Below are 15 nitrogen-doped crystals with their maximum gap near the Fermi level and change in volume per atom. The values come from r2SCAN calculations run in VASP 6.6.1.

```
crystal	crystal structure	defect	max. gap near the Fermi level (eV)	change in volume (%)
AlIn3As2P2	Pmm2	N-doped, cell of 32 atoms	0.6	-2.934
CoSbS	P2_13	N-doped, cell of 24 atoms	0.7	-2.597
Al2Ga2As3P	P-4m2	N-doped, cell of 32 atoms	0.8	-4.043
CsO	Immm	N-doped, cell of 32 atoms	1.1	0.768
Si7SnC8	Cm	N-doped, cell of 32 atoms	1.3	-0.433
SiSn5C6	P31m	N-doped, cell of 36 atoms	1.4	0.330
GeO2	rutile	N-doped, cell of 24 atoms	1.7	0.950
SrCaO2	R-3m	N-doped, cell of 28 atoms	1.8	0.898
CaC2	C2/c	N-doped, cell of 24 atoms	2.0	-1.966
ZnGaPS	R3m	N-doped, cell of 28 atoms	2.1	-3.524
LiAsO3	R-3	N-doped, cell of 40 atoms	2.2	0.539
SiGeO4	Cmmm	N-doped, cell of 24 atoms	2.2	0.998
Cs3TaO8	I-42m	N-doped, cell of 24 atoms	2.2	0.819
ScAl2GaO6	Imm2	N-doped, cell of 40 atoms	2.3	0.913
LiBO2	P2_1/c	N-doped, cell of 32 atoms	2.9	1.787
```

N-doped LiBO2 has the largest maximum gap near the Fermi level in the table, 2.9 eV. The smallest maximum gap near the Fermi level belongs to N-doped AlIn3As2P2, at 0.6 eV. The change in volume per atom mostly follows the maximum gap near the Fermi level. A larger maximum gap near the Fermi level usually comes with a larger change in volume per atom.

Compare N-doped ZnGaPS with N-doped CsO. With 2.1 eV against 1.1 eV, N-doped ZnGaPS has the larger maximum gap near the Fermi level. Its change in volume per atom, however, is smaller, at -3.524 % against 0.768 %. Of the crystals listed, 8 contain oxygen. Their mean maximum gap near the Fermi level is 2.0 eV, while the remaining crystals average 1.3 eV.